These are my MACE-MPA-0 results from MACE for 11 crystals that contain oxygen, listing the mean nearest-neighbour distance and formation energy of each.

| crystal | structure | mean nearest-neighbour distance (Å) | formation energy (eV/atom) |
|---|---|---|---|
| ZrHfO4 | P2_1 | 2.10 | -3.63 |
| LaLuO3 | P3m1 | 2.28 | -3.62 |
| BaCaHf2O6 | Fm-3m | 2.25 | -3.46 |
| Sr2ZrTiO6 | P4/mmm | 2.17 | -3.31 |
| La4AlGa3O12 | R-3 | 2.06 | -2.99 |
| SiO2 | P3_221 | 1.63 | -2.97 |
| Y2ReO5 | P4/n | 2.06 | -2.95 |
| Sr2NbBiO6 | Pmm2 | 2.11 | -2.51 |
| Ca2SnPbO6 | C2/m | 2.15 | -2.12 |
| Na2Bi2SO3 | Imm2 | 2.35 | -1.24 |
| IrO2 | Pa-3 | 2.03 | -0.85 |

- I get the highest formation energy for IrO2, -0.85 eV/atom, and the lowest formation energy for ZrHfO4, -3.63 eV/atom.
- I can't see any clear relation between the formation energy and the mean nearest-neighbour distance in this table.
- With a formation energy of -2.99 eV/atom for La4AlGa3O12 and -2.97 eV/atom for SiO2, the two are close, yet the mean nearest-neighbour distance comes out at 2.06 Å and 1.63 Å.